We calculated mean nearest-neighbour distance, surface energy and band gap for 13 films that contain aluminium with PBEsol. Quantum ESPRESSO 7.5 was used for all runs. The results are listed below.

| crystal | crystal structure | film | mean nearest-neighbour distance (Å) | surface energy (J/m²) | band gap (eV) |
|---|---|---|---|---|---|
| AlP(10-10) | wurtzite | 10.0 Å | 2.3223 | 0.9 | 1.730 |
| Al2GaN3(010) | Imm2 | 4.7 Å | 1.8347 | 2.5 | 1.524 |
| AlB2N3(100) | I-4m2 | 6.8 Å | 1.5897 | 2.3 | 1.382 |
| Sc2AlN3(100) | Cmc2_1 | 5.3 Å | 1.9664 | 1.6 | 0.873 |
| AlIn5As6(010) | Cm | 19.2 Å | 2.5593 | 0.6 | 0.518 |
| AlRu(110) | CsCl type | 12.6 Å | 2.5654 | 2.6 | 0.000 |
| Hf4Al2CN(11-20) | P-3m1 | 8.0 Å | 2.3065 | 2.4 | 0.000 |
| Al6Ni5Pd(001) | C2/m | 6.1 Å | 2.4572 | 1.8 | 0.000 |
| NaAlGe(100) | P4/nmm | 8.3 Å | 2.7239 | 0.6 | 0.000 |
| Al4NiRu(11-20) | R-3m | 6.1 Å | 2.4279 | 1.6 | 0.000 |
| Al4Ni3(110) | C2/m | 3.6 Å | 2.3556 | 1.8 | 0.000 |
| Zr2ZnAl2Ni(010) | C2/m | 3.8 Å | 2.5741 | 1.8 | 0.000 |
| AlPd(110) | CsCl type | 10.8 Å | 2.5770 | 1.4 | 0.000 |

The band gap and the mean nearest-neighbour distance tend to move in opposite directions in this table. The tendency does not hold for AlIn5As6(010) and Hf4Al2CN(11-20). Here AlIn5As6(010) has the larger band gap, 0.518 eV against 0.000 eV, but a larger mean nearest-neighbour distance, 2.5593 Å against 2.3065 Å. The mean nearest-neighbour distance ranges from 1.5897 Å for AlB2N3(100) to 2.7239 Å for NaAlGe(100).